Below are calculated elastic constant C44 and shear modulus for 7 crystals that contain strontium. The method throughout is PW91, and the code is SIESTA.

```
crystal,C44 (GPa),shear modulus (GPa)
SrI2 (fluorite),3,7.6
SrBr2 (fluorite),5,9.9
SrCl2 (fluorite),9,13.9
SrGa2 (P6/mmm),25,31.1
Sr2NbSnO6 (P4/mmm),57,73.4
SrTi2PbO6 (Fm-3m),112,107.9
SrTiO3 (cubic perovskite),114,114.4
```

The highest elastic constant C44 belongs to SrTiO3, with 114 GPa, and the lowest elastic constant C44 to SrI2, with 3 GPa. If one crystal has a greater elastic constant C44 than another here, it also has a greater shear modulus, in every case. For SrCl2 9 GPa, SrBr2 5 GPa, SrI2 3 GPa, where one element steps down its group, the elastic constant C44 drops steadily from one member to the next.